Collected below are the mean nearest-neighbour distance and density of 12 crystals of space group P4/mmm that contain ruthenium, obtained from r2SCAN+rVV10 calculations carried out with VASP 6.6.1. The column for mean atomic mass stands apart from the others, being derived from the formula rather than calculated.

```json
[
  {"crystal": "IrRu", "mean atomic mass (u)": 146.6, "mean nearest-neighbour distance (Å)": 2.692, "density (g/cm³)": 17.6},
  {"crystal": "RuW", "mean atomic mass (u)": 142.5, "mean nearest-neighbour distance (Å)": 2.739, "density (g/cm³)": 16.1},
  {"crystal": "TaRu", "mean atomic mass (u)": 141.0, "mean nearest-neighbour distance (Å)": 2.739, "density (g/cm³)": 14.9},
  {"crystal": "TaNbRu2", "mean atomic mass (u)": 119.0, "mean nearest-neighbour distance (Å)": 2.707, "density (g/cm³)": 12.5},
  {"crystal": "TiTaRu2", "mean atomic mass (u)": 107.7, "mean nearest-neighbour distance (Å)": 2.674, "density (g/cm³)": 11.9},
  {"crystal": "TaAlRu2", "mean atomic mass (u)": 102.5, "mean nearest-neighbour distance (Å)": 2.653, "density (g/cm³)": 11.7},
  {"crystal": "RuMo", "mean atomic mass (u)": 98.5, "mean nearest-neighbour distance (Å)": 2.730, "density (g/cm³)": 11.3},
  {"crystal": "NiRu", "mean atomic mass (u)": 79.9, "mean nearest-neighbour distance (Å)": 2.568, "density (g/cm³)": 11.1},
  {"crystal": "NbRuMo2", "mean atomic mass (u)": 96.5, "mean nearest-neighbour distance (Å)": 2.730, "density (g/cm³)": 10.2},
  {"crystal": "NbCo2Ru", "mean atomic mass (u)": 78.0, "mean nearest-neighbour distance (Å)": 2.618, "density (g/cm³)": 10.2},
  {"crystal": "Sr2HfRuO6", "mean atomic mass (u)": 55.1, "mean nearest-neighbour distance (Å)": 2.156, "density (g/cm³)": 7.1},
  {"crystal": "KScRu2O6", "mean atomic mass (u)": 38.2, "mean nearest-neighbour distance (Å)": 2.063, "density (g/cm³)": 5.6}
]
```

A close match in mean nearest-neighbour distance does not guarantee a similar mean atomic mass. For RuW and RuMo, the mean nearest-neighbour distance is 2.739 Å and 2.730 Å, whereas the mean atomic mass is 142.5 u and 98.5 u. Crystals with a larger mean nearest-neighbour distance tend to have a higher mean atomic mass as well. Counter to this trend, the mean nearest-neighbour distance of NbRuMo2 (2.730 Å) is larger than that of TiTaRu2 (2.674 Å), and yet the mean atomic mass of NbRuMo2 (96.5 u) is lower than that of TiTaRu2 (107.7 u).